## Calculated density and mean nearest-neighbour distance of crystals of space group P-4m2

The table below lists the density and mean nearest-neighbour distance of 10 crystals of space group P-4m2, calculated with SCAN in VASP 6.6.1.

| crystal | density (g/cm³) | mean nearest-neighbour distance (Å) |
|---|---|---|
| KNa3Te2 | 2.873 | 3.2172 |
| LiZr2Sb3 | 6.795 | 2.8960 |
| NaCdCuTe2 | 5.371 | 2.8283 |
| AlInBi2 | 6.642 | 2.8051 |
| Y2Pt2GeSn | 9.272 | 2.7982 |
| GaAlP2 | 3.237 | 2.3631 |
| LaNbO4 | 6.529 | 2.1481 |
| GaIn5N6 | 6.801 | 2.1146 |
| Si2GeC | 3.898 | 2.0720 |
| B2AsN | 4.820 | 1.7803 |

Y2Pt2GeSn has the highest density, 9.272 g/cm³, and KNa3Te2 the lowest, 2.873 g/cm³. Compare the mean nearest-neighbour distance and density columns: no clear pattern links them.